Calculations with LDA in CP2K gave the electron affinity, ionisation energy and minimum direct gap of 19 films that contain indium. The table shows the results. Before these calculations, the structures were relaxed with a different method, PBEsol.

```
crystal             crystal structure    film  electron affinity (eV)  ionisation energy (eV)  minimum direct gap (eV)
Cs2InAgF6(110)                  Fm-3m   6.4 Å                     4.2                    6.57                      2.3
ScInO3(100)                      C2/m  23.0 Å                     4.5                    6.52                      2.1
ScAl2InO6(10-10)                P-3m1  11.2 Å                     4.3                    6.07                      1.9
GaInO3(0001)                      R-3   4.7 Å                     4.5                    5.74                      1.3
AlInAsP(11-20)                    R3m   8.2 Å                     4.2                    5.45                      1.5
In2CS(11-20)                      R3m   3.8 Å                     4.4                    5.42                      1.5
AlInP2(11-20)                    P3m1  18.0 Å                     4.2                    5.41                      1.5
Al2Ga2InAs5(11-20)                R3m   6.1 Å                     4.9                    5.19                      0.4
GaIn2As2P(11-20)                 P3m1   6.2 Å                     4.8                    5.15                      0.7
Ga3In2As3P2(010)                 Imm2   8.1 Å                     4.2                    5.00                      0.9
Al4InSb5(11-20)                   R3m   8.8 Å                     4.3                    4.99                      1.2
InTlS2(11-20)                    R-3m   5.8 Å                     4.3                    4.98                      0.7
ScIn2Cu3O6(010)                  C2/m   4.9 Å                     4.3                    4.97                      0.8
InAlSb2(11-20)                   P3m1  11.2 Å                     4.1                    4.95                      1.1
Ga5InAs6(010)                      Cm  18.2 Å                     4.3                    4.91                      0.6
InTlTe2(101)                   I4/mcm  10.8 Å                     4.4                    4.84                      0.8
In3Sb2P(010)                     Imm2  13.4 Å                     4.4                    4.68                      0.3
Sc3In2N5(110)                  I4/mmm   4.5 Å                     3.9                    4.43                      0.6
Sc2InN3(001)                     Immm   9.6 Å                     3.5                    4.15                      0.7
```

Crystals with a higher ionisation energy mostly have a larger minimum direct gap as well. Al2Ga2InAs5(11-20) and InTlTe2(101) break the pattern. The ionisation energy is 5.19 eV for Al2Ga2InAs5(11-20) and 4.84 eV for InTlTe2(101). The minimum direct gap is 0.4 eV for Al2Ga2InAs5(11-20) and 0.8 eV for InTlTe2(101), so that of Al2Ga2InAs5(11-20) is smaller. In this table, the ionisation energy of Cs2InAgF6(110) is the highest, at 6.57 eV. That of Sc2InN3(001) is the lowest, at 4.15 eV.